### Crystals that contain aluminium and their effective hole mass and band gap

The table below lists the effective hole mass and band gap of 18 crystals that contain aluminium, calculated with PBE in Quantum ESPRESSO. The structures used here come from an earlier relaxation with PBEsol, a different method. The formula alone determines the mean atomic mass, so that column is not a result of the calculations.

| crystal | structure | hole mass (mₑ) | band gap (eV) | mean atomic mass (u) |
|---|---|---|---|---|
| MgAl2O4 | spinel | 2.555 | 5.4 | 20.3 |
| Sc2AlN3 | Cmc2_1 | 0.423 | 0.8 | 26.5 |
| Sc4AlGaN6 | Cm | 0.444 | 0.9 | 30.0 |
| ScAl2InO6 | R3 | 2.014 | 3.5 | 31.0 |
| LaScAl2O6 | I-42m | 1.047 | 3.2 | 33.4 |
| Al2GaInO6 | P-3m1 | 1.522 | 2.7 | 33.5 |
| Al3AsP2 | Cc | 0.316 | 1.5 | 36.3 |
| Sc2AlGaInN5 | C2/m | 0.685 | 1.0 | 37.1 |
| AlGa2InO6 | P-3m1 | 1.687 | 2.3 | 37.7 |
| AlInO3 | P6_3/mmc | 1.478 | 2.4 | 38.0 |
| AlCuS2 | I-42d | 0.663 | 1.8 | 38.7 |
| YAlGaInO6 | R3 | 2.197 | 2.9 | 39.6 |
| LuYAl2O6 | I-42m | 1.038 | 3.9 | 41.4 |
| LuYAl2O6 | R32 | 0.909 | 5.4 | 41.4 |
| Al2InP3 | P3m1 | 0.307 | 1.3 | 43.6 |
| Al2GaIn3N6 | P31m | 0.352 | 0.8 | 46.0 |
| LaAl2BiO6 | R32 | 1.778 | 2.8 | 49.8 |
| LaAl2BiO6 | I-42m | 1.259 | 2.6 | 49.8 |

The effective hole mass ranges from 0.307 mₑ for Al2InP3 up to 2.555 mₑ for MgAl2O4. There is a clear tendency in the table. Crystals whose band gap is larger usually have an effective hole mass that is larger.

AlGa2InO6 and LuYAl2O6 (R32) break the rule: LuYAl2O6 (R32) has a larger band gap (5.4 eV against 2.3 eV) and still a smaller effective hole mass (0.909 mₑ against 1.687 mₑ). Mean effective hole mass: 1.589 mₑ for the 11 crystals that contain oxygen, 0.456 mₑ for all others.